Volume per atom and density of crystals of space group P6/mmm

The following table gives calculated volume per atom and density for 7 crystals of space group P6/mmm. The calculations used r2SCAN and were carried out with VASP 6.6.1. Mean atomic masses are derived from the formulas and do not depend on the calculations.

| crystal | mean atomic mass (u) | volume per atom (Å³) | density (g/cm³) |
|---|---|---|---|
| Na | 23 | 38.03 | 1.0 |
| S | 32 | 23.69 | 2.2 |
| Ca | 40 | 43.82 | 1.5 |
| Zr2B | 64 | 16.41 | 6.5 |
| Ga | 70 | 18.24 | 6.3 |
| CoSn | 89 | 16.63 | 8.9 |
| La | 139 | 37.53 | 6.1 |

Ca shows the largest volume per atom in the set, 43.82 Å³, while Zr2B shows the smallest, 16.41 Å³. Crystals with a larger volume per atom tend to have a lower density, although the relation is not strict. Ca and Na run against the tendency: with a volume per atom of 43.82 Å³ against 38.03 Å³, Ca has the larger volume per atom, whereas its density, 1.5 g/cm³ against 1.0 g/cm³, is higher. Although Ca has the larger volume per atom, it is the denser of the two, because its atoms are heavier on average: 40 u against 23 u for Na. Although their volume per atom is almost equal, 38.03 Å³ for Na and 37.53 Å³ for La, the density differs markedly: 1.0 g/cm³ against 6.1 g/cm³.